This table gives maximum zone-centre phonon frequency without LO shift, elastic constant C13 and longitudinal speed of sound for 11 crystals of three elements. Calculations done in UPET 0.3.1 at the PET-MAD-S 1.6 level.

| crystal | structure | max. phonon at Γ, no LO shift (cm⁻¹) | C13 (GPa) | longitudinal speed of sound (km/s) |
|---|---|---|---|---|
| NbSi4C5 | R3m | 861.3 | 78 | 9.8 |
| Ti4CN2 | I4/mmm | 703.8 | 95 | 8.8 |
| Sc2InN3 | I4/mmm | 580.9 | 119 | 7.9 |
| WSiC2 | R3m | 788.7 | 142 | 6.7 |
| Y2In5N7 | R-3m | 578.9 | 87 | 6.2 |
| VInC2 | R3m | 799.5 | 94 | 6.0 |
| Zn6Se5S | P3m1 | 315.3 | 36 | 4.5 |
| K2ClF | P4/mmm | 230.3 | 8 | 4.4 |
| MgHgS2 | P-4m2 | 348.3 | 50 | 4.0 |
| LaPd2Sn | P4/mmm | 148.9 | 60 | 3.4 |
| InAuSe2 | P3m1 | 216.7 | 15 | 2.9 |

Crystals with a higher longitudinal speed of sound mostly have a higher elastic constant C13 too. Not without exceptions. One case that does not fit: NbSi4C5 against WSiC2. The longitudinal speed of sound of NbSi4C5 is higher (9.8 km/s against 6.7 km/s). Its elastic constant C13 is lower (78 GPa against 142 GPa).